**Band gap and surface energy in a set of films with (001) faces that contain oxygen**

This table gives calculated values of the band gap and surface energy for 10 films with (001) faces that contain oxygen, with every calculation done in VASP at the r2SCAN level.

```
crystal,crystal structure,film,band gap (eV),surface energy (J/m²)
YCrO3(001),Pnma,10.4 Å,1.378,1.788
ZrO2(001),P2_1/c,7.8 Å,4.305,1.492
LiInSi2O6(001),C2/c,10.1 Å,2.226,1.452
SiGeO4(001),C2,19.0 Å,3.664,1.393
TiO2(001),I4_1/amd,7.2 Å,1.926,1.293
NbNiO4(001),P2/c,7.5 Å,0.365,1.267
AuO(001),C2/c,7.7 Å,0.000,1.192
LiTiO2(001),I4_1/amd,6.3 Å,0.000,0.992
LaNbO4(001),I4_1/a,8.8 Å,4.405,0.807
BaWO4(001),I4_1/a,9.4 Å,5.003,0.450
```

The two ends of the range of surface energy are YCrO3(001), with the highest surface energy of 1.788 J/m², and BaWO4(001), with the lowest surface energy of 0.450 J/m². There is no clear link between the band gap and the surface energy in the data collected here.